### Point defects in crystals that contain oxygen, distance to the site's neighbours, change in volume per atom and maximum atomic spin moment

I ran N12 calculations in VASP on 9 point defects in crystals that contain oxygen to get their distance to the site's neighbours, change in volume per atom and maximum atomic spin moment. The table gives the results.

| crystal | crystal structure | defect | mean distance to neighbours (Å) | change in volume (%) | max. spin moment of an atom (μB) |
|---|---|---|---|---|---|
| ZrSiO4 | I4_1/amd | B-doped, cell of 48 atoms | 1.467 | -1.240 | 0.2 |
| TaInO4 | P2/c | Zn-doped, cell of 24 atoms | 2.131 | -1.018 | 0.1 |
| PbO2 | Pa-3 | In-doped, cell of 24 atoms | 2.181 | -0.728 | 0.1 |
| CoPdO2 | R-3m | 14.3% Fe | 1.873 | -0.675 | 2.9 |
| Ba2NbFeO6 | Fm-3m | Ta-doped, cell of 40 atoms | 1.982 | 0.049 | 3.9 |
| BaNiO3 | P6_3mc | Cu-doped, cell of 30 atoms | 1.930 | 0.472 | 0.3 |
| WO3 | P6/mmm | 11.1% Ti | 1.920 | 0.493 | 0.0 |
| In2O3 | R-3c | 25% Au | 2.227 | 1.377 | 0.8 |
| InAgO2 | R-3m | Hg-doped, cell of 28 atoms | 2.342 | 1.484 | 0.1 |

The largest maximum atomic spin moment here belongs to Ta-doped Ba2NbFeO6, at 3.9 μB. At the other end is WO3 with 11.1% Ti, with 0.0 μB. Knowing the distance to the site's neighbours of a crystal in this table tells me little about its maximum atomic spin moment.